### A table of minimum direct gap, volume per atom and density for crystals that contain oxygen

We report the minimum direct gap, volume per atom and density of 9 crystals that contain oxygen, calculated at the PBE0 level with the unnamed code. We list the mean atomic mass for reference. It follows from the formula.

```
crystal	mean atomic mass (u)	minimum direct gap (eV)	volume per atom (Å³)	density (g/cm³)
CaPbO3 (R-3)	59.05	3.9	14.3	6.840
SiO2 (Pa-3)	20.03	7.4	7.2	4.591
CdO (R3m)	64.20	1.7	16.3	6.541
CaTiO3 (R-3)	27.19	6.3	12.0	3.747
CaGeO3 (R-3)	32.14	7.0	11.6	4.619
Bi2SeO2 (I4/mmm)	105.79	2.8	18.4	9.551
CaSnO3 (R-3)	41.36	5.9	13.3	5.148
W2SO5 (P4mm)	59.97	2.6	19.1	5.210
Ca2SiO4 (I4/mmm)	24.61	7.7	10.6	3.869
```

Among these crystals, W2SO5 has the largest volume per atom (19.1 Å³) and SiO2 the smallest (7.2 Å³). The volume per atom and the mean atomic mass broadly rise together: where the volume per atom is larger, the mean atomic mass is mostly higher. An exception appears for CaTiO3 and CaGeO3, where CaTiO3 has the larger volume per atom (12.0 Å³ against 11.6 Å³) but a lower mean atomic mass (27.19 u against 32.14 u).